# Crystals that contain germanium: band gaps

I calculated the band gaps of 9 crystals that contain germanium with HSE06@PBE in GPAW 26.7.0, and the table below lists the results. I used structures relaxed beforehand with PBE. I took the mean atomic mass from the formula, not from the calculations.

```
crystal       structure  band gap (eV)  mean atomic mass (u)
Zn2Ga2CdGeO8         Cm            2.2                  41.7
Li2GeS3              Cc            3.4                  30.4
Ge2SnTeSe2         P3m1            0.6                  91.6
HfGe3F10           Pmmm            4.3                  41.9
In2SiGeO7            Pm            3.3                  40.2
Ga4GeO8            C2/m            3.7                  36.9
ZrGeO4            I-4m2            4.3                  38.0
ZnGeSn2O4            Cm            2.1                  54.9
GeSnC2             P3m1            2.2                  53.8
```

Similar mean atomic mass, different band gap: Zn2Ga2CdGeO8 has 41.7 u and 2.2 eV, HfGe3F10 has 41.9 u and 4.3 eV. The mean atomic mass and the band gap tend to move in opposite directions in this table, although a few rows break the pattern. HfGe3F10 and Li2GeS3 do not fit the trend: mean atomic mass 41.9 u against 30.4 u, yet band gap 4.3 eV against 3.4 eV, so the band gap of HfGe3F10 is larger. Taking only the 3 crystals that contain tin, I get a mean band gap of 1.6 eV. The others give 3.5 eV.

These calculations don't tell me whether all of these crystals can actually be made. Some exist only on paper.